## Table of outward shift of the neighbours, maximum shift of a host atom and defect formation energy for point defects in crystals that contain niobium

The table lists the outward shift of the neighbours, maximum shift of a host atom and defect formation energy of 7 point defects in crystals that contain niobium, calculated with PET-OMat-S in UPET 0.3.1.

```
crystal     crystal structure                               defect  mean outward shift of neighbours (Å)  max. shift of a host atom (Å)  defect formation energy (eV)
TaNbC                    P3m1  Nb-on-Ta antisite, cell of 27 atoms                                  0.01                           0.01                           0.2
ZrTiNbN3                 I4mm         Nb vacancy, cell of 29 atoms                                  0.04                           0.16                           0.6
NbAl12                   Im-3         Al vacancy, cell of 25 atoms                                 −0.01                           0.21                           1.5
NbAlMoC                 P-6m2         Mo vacancy, cell of 31 atoms                                 −0.03                           0.06                           2.4
NbRe3Te4S4                R3m   S-on-Re antisite, cell of 24 atoms                                 −0.09                           0.22                           3.1
TaNb2P3                 P-6m2   P-on-Nb antisite, cell of 24 atoms                                  0.03                           0.08                           4.1
TaNb2C3                  P2/m         Ta vacancy, cell of 23 atoms                                  0.04                           0.08                           4.3
```

In this table, the maximum shift of a host atom and the outward shift of the neighbours show no clear relation.